# Volume per atom and density for a set of crystals of two elements

For each of 13 crystals of two elements, the table lists the volume per atom and density. These are computed values, obtained with SevenNet-0 as implemented in SevenNet.

```
crystal           volume per atom (Å³)  density (g/cm³)
SiO2 (P6_322)                     16.3              2.0
BP (wurtzite)                     11.8              3.0
CaGe2 (R-3m)                      24.1              4.3
Ti2N (CdI2 type)                  12.4              4.9
Ge3N4 (P31c)                      12.8              5.1
Sb2O5 (Cmcm)                      14.3              5.4
Mn3Al (P6_3/mmc)                  11.9              6.7
LuF3 (P-3m1)                      13.8              7.0
Nb3Al (Pm-3n)                     17.7              7.2
CoSb3 (Im-3)                      23.8              7.4
LaCu5 (P6/mmm)                    15.8              8.0
FeCo5 (Cm)                        11.0              8.8
Hf2Pd (I4/mmm)                    19.6             13.1
```

No crystal in the table exceeds the volume per atom of CaGe2, which is 24.1 Å³, and none falls below that of FeCo5, which is 11.0 Å³. We see no clear connection between the density and the volume per atom of these crystals. Mean atomic mass in u, divided by volume per atom in Å³, and multiplied by 1.6605, gives the density in g/cm³.